Crystals of space group P4/mmm: shear modulus and mean nearest-neighbour distance

We calculated the shear modulus and mean nearest-neighbour distance of 9 crystals of space group P4/mmm with PET-OMAD-S in UPET, and the table summarizes the results. The mean atomic mass is included for reference. It is fixed by the formula, not computed.

| crystal | shear modulus (GPa) | mean nearest-neighbour distance (Å) | mean atomic mass (u) |
|---|---|---|---|
| HgPbTeS | 19.29 | 2.9111 | 141.86 |
| SnPbSe2 | 22.09 | 3.0145 | 120.96 |
| Mg2PbPBr3 | 22.82 | 2.8282 | 75.21 |
| WMoSe6 | 24.92 | 2.4379 | 94.20 |
| Mg4GeSn | 28.24 | 2.8110 | 48.09 |
| Sc2BiSb | 36.22 | 2.9329 | 105.16 |
| MgCdO2 | 70.12 | 2.2575 | 42.18 |
| Al2RuOs | 104.57 | 2.5842 | 86.32 |
| YScIn2N4 | 108.86 | 2.2790 | 52.44 |

The mean nearest-neighbour distance and the shear modulus tend to move in opposite directions here: a larger mean nearest-neighbour distance usually comes with a lower shear modulus. Compare Sc2BiSb with Mg2PbPBr3. Although Sc2BiSb has the larger mean nearest-neighbour distance (2.9329 Å versus 2.8282 Å), its shear modulus of 36.22 GPa is higher than the 22.82 GPa of Mg2PbPBr3.

The shear modulus is highest for YScIn2N4 (108.86 GPa) and lowest for HgPbTeS (19.29 GPa). With mean nearest-neighbour distances of 2.2575 Å and 2.2790 Å, MgCdO2 and YScIn2N4 are hardly different in this respect. Their shear moduli, 70.12 GPa and 108.86 GPa, are clearly apart. The 3 crystals that contain lead have a mean shear modulus of 21.40 GPa, compared with 62.16 GPa for the others.